Band gaps of crystals that contain boron

The table lists the band gaps of 12 crystals that contain boron, calculated with RPBE in Quantum ESPRESSO 7.5. Structures had been relaxed with PBE before these calculations. The mean atomic mass column follows directly from each formula.

<table>
<tr><th>crystal</th><th>mean atomic mass (u)</th><th>band gap (eV)</th></tr>
<tr><td>KInBP2HO9 (P-1)</td><td>24.78</td><td>4.242</td></tr>
<tr><td>RbKIn2B2P4H2O18 (P1)</td><td>26.32</td><td>4.224</td></tr>
<tr><td>RbInBP2HO9 (P-1)</td><td>27.87</td><td>4.206</td></tr>
<tr><td>Al7BN8 (P3m1)</td><td>19.48</td><td>3.983</td></tr>
<tr><td>Ga3InB4O12 (R32)</td><td>27.96</td><td>2.486</td></tr>
<tr><td>ScGa2BN4 (Pm)</td><td>31.41</td><td>2.327</td></tr>
<tr><td>YGa2BN4 (Pm)</td><td>36.90</td><td>1.068</td></tr>
<tr><td>Al4B3P7 (Cm)</td><td>25.51</td><td>0.927</td></tr>
<tr><td>HfTiB4 (Immm)</td><td>44.93</td><td>0.000</td></tr>
<tr><td>RuBC (P-6m2)</td><td>41.30</td><td>0.000</td></tr>
<tr><td>Hg3Ru9BC2 (P-3m1)</td><td>103.08</td><td>0.000</td></tr>
<tr><td>OsBC (P-6m2)</td><td>71.02</td><td>0.000</td></tr>
</table>

The mean atomic mass hardly separates RbInBP2HO9 (27.87 u) from Ga3InB4O12 (27.96 u). Their band gap does: 4.206 eV against 2.486 eV. Mean atomic mass and band gap tend to move in opposite directions in this table. Ga3InB4O12 goes against this: its mean atomic mass is higher than that of Al4B3P7 (27.96 u against 25.51 u), yet its band gap is larger (2.486 eV against 0.927 eV). Calculations with RPBE usually give band gaps smaller than those measured.